**Calculated formation energy, minimum optical phonon frequency, Young's modulus and Poisson's ratio of crystals of space group Cc**

The table lists the formation energy, minimum optical phonon frequency, Young's modulus and Poisson's ratio of 12 crystals of space group Cc. All values were calculated with SevenNet-l3i5 in SevenNet.

```
crystal	formation energy (eV/atom)	min. optical phonon at Γ (cm⁻¹)	Young's modulus (GPa)	Poisson's ratio
BiSbTe3	-0.0863	27	14.16	0.35
GaSbTe3	-0.1562	32	13.22	0.32
Ga2CdO4	-1.5561	49	57.84	0.35
Zn4SiS6	-0.7051	52	66.39	0.26
SiGeAs2O	-0.5112	53	29.49	0.11
GeCO4	-1.2266	79	81.15	0.20
NbBiO5	-1.5860	86	119.04	0.27
Mg2SiGeO6	-2.4585	95	131.72	0.27
SiCO4	-1.7956	100	104.68	0.11
CoNi2Ru	0.0858	101	210.03	0.35
HfSiN2O	-1.8903	109	133.31	0.35
TiSiN2O	-1.7466	130	113.72	0.34
```

Sorted by minimum optical phonon frequency, the table starts with BiSbTe3 at 27 cm⁻¹. It ends with TiSiN2O at 130 cm⁻¹. Crystals with a higher Young's modulus mostly have a higher minimum optical phonon frequency as well.

An exception appears with NbBiO5 and SiCO4. With 119.04 GPa, NbBiO5 has the higher Young's modulus, while SiCO4 has 104.68 GPa. The minimum optical phonon frequency of NbBiO5, 86 cm⁻¹, is lower than the 100 cm⁻¹ of SiCO4. A further counterexample is Mg2SiGeO6 compared with TiSiN2O. The Young's modulus of Mg2SiGeO6 is 131.72 GPa. The Young's modulus of TiSiN2O is 113.72 GPa. Even so, the minimum optical phonon frequency of Mg2SiGeO6 is lower: 95 cm⁻¹ for Mg2SiGeO6 against 130 cm⁻¹ for TiSiN2O. Split the table into the 8 crystals that contain oxygen and the others. The mean minimum optical phonon frequency is 88 cm⁻¹ in the first group. It is 53 cm⁻¹ in the second.